For this exercise I calculated the mean nearest-neighbour distance and density of 11 crystals that contain tungsten with GFN1-xTB, running tblite, and collected the results in the table below. The formula alone fixes the mean atomic mass, so this column does not depend on the calculations.

| crystal | mean nearest-neighbour distance (Å) | density (g/cm³) | mean atomic mass (u) |
|---|---|---|---|
| W3MoSe8 (P6_3/mmc) | 2.5259 | 9.3 | 107 |
| ZrW3Se8 (P-6m2) | 2.5548 | 8.8 | 106 |
| WSeS (Cm) | 2.4495 | 9.1 | 98 |
| WSeS (P-3m1) | 2.4531 | 9.1 | 98 |
| WSeS (P6_3mc) | 2.4541 | 9.2 | 98 |
| W2SeS3 (P-3m1) | 2.4348 | 8.6 | 90 |
| W2MoSe2S4 (Cm) | 2.4456 | 7.8 | 83 |
| GaW4S8 (F-43m) | 2.3558 | 7.6 | 82 |
| NbW3S8 (Pmm2) | 2.4099 | 7.4 | 75 |
| VW3S8 (Imm2) | 2.3841 | 7.2 | 72 |
| W2MoS9 (Cmmm) | 2.3306 | 3.8 | 63 |

A higher density tends to come with a higher mean atomic mass here, although the pattern is not strict. Among the exceptions I count WSeS (P6_3mc) and ZrW3Se8. Here the crystal with the higher density, WSeS (P6_3mc) (9.2 g/cm³ against 8.8 g/cm³), has the lower mean atomic mass (98 u against 106 u). The atoms in ZrW3Se8 are heavier than those in WSeS (P6_3mc), yet ZrW3Se8 is less dense. The larger volume per atom accounts for this: 20.06 Å³ against 17.76 Å³, and density is simply mean atomic mass over volume per atom. Averaged over the 7 crystals that contain selenium, the density is 8.8 g/cm³, against 6.5 g/cm³ for the rest. The density ranges from 3.8 g/cm³ for W2MoS9 up to 9.3 g/cm³ for W3MoSe8.